With PBEsol in FLEUR, the band gaps were calculated for 12 crystals that contain lead. The table collects the results. The geometries come from an earlier relaxation with LDA. The column for mean atomic mass comes straight from the formula of each crystal, not from the calculations.

| crystal | band gap (eV) | mean atomic mass (u) |
|---|---|---|
| SrZr2PbO6 (Fm-3m) | 3.025 | 57.3 |
| GeSn2PbSe2S2 (P4/mmm) | 0.000 | 92.4 |
| Pb4Te2SeS (C2/m) | 0.315 | 149.4 |
| CuPbO2 (P4/mmm) | 0.000 | 75.7 |
| CdPbSe2 (R3m) | 0.896 | 119.4 |
| Pd3Pb (Cu3Au type) | 0.000 | 131.6 |
| ZrPbS3 (Pnma) | 0.940 | 78.9 |
| Cu3Ag3Pb2 (Pmm2) | 0.000 | 116.1 |
| SnPbTeS (P4/mmm) | 0.000 | 121.4 |
| Ba2HfPbO6 (P4/mmm) | 1.931 | 75.6 |
| BaZr2PbO6 (Amm2) | 3.476 | 62.3 |
| BaTi2PbO6 (Fm-3m) | 1.835 | 53.6 |

Across the table, a lower mean atomic mass is mostly found in crystals whose band gap is larger. One exception is CdPbSe2: its band gap is larger than that of CuPbO2 (0.896 eV against 0.000 eV), yet its mean atomic mass is higher, at 119.4 u against 75.7 u. Averaged over the 3 crystals that contain zirconium, the band gap is 2.480 eV, against 0.553 eV for the rest.